# Computed band gap, density and volume per atom for crystals that contain oxygen

Below, 8 crystals that contain oxygen are listed together with their band gap, density and volume per atom. All values were computed in CP2K with PBE.

```
crystal     structure  band gap (eV)  density (g/cm³)  volume per atom (Å³)
ZrSiO4           Imm2          4.969             2.08                  24.4
Sr3Zr2HfO9       Cmmm          3.363             5.87                  14.5
Y2ScAlO6        P-6m2          3.098             4.45                  12.9
GeO2           P6_422          2.833             3.43                  16.9
NbAlPb2O6        Amm2          2.126             8.27                  12.7
Na8S3O          Pm-3m          1.907             1.93                  21.2
Ta3WO8           Pmmm          0.000            10.17                  11.6
ReO3        ReO3 type          0.000             7.32                  13.3
```

Ta3WO8 and Na8S3O mark the two ends of the density range, at 10.17 g/cm³ and 1.93 g/cm³ respectively. Density and volume per atom are negatively correlated in this set: crystals whose density is higher mostly have a smaller volume per atom. ZrSiO4 and Na8S3O run counter to this tendency. With 2.08 g/cm³, ZrSiO4 has a higher density than Na8S3O with 1.93 g/cm³, but a larger volume per atom: 24.4 Å³ compared with 21.2 Å³. The mean atomic mass is 30.55 u for ZrSiO4 and 24.67 u for Na8S3O. This difference is sufficient to make ZrSiO4 the denser crystal even though its volume per atom is larger, as density is the ratio of the two quantities.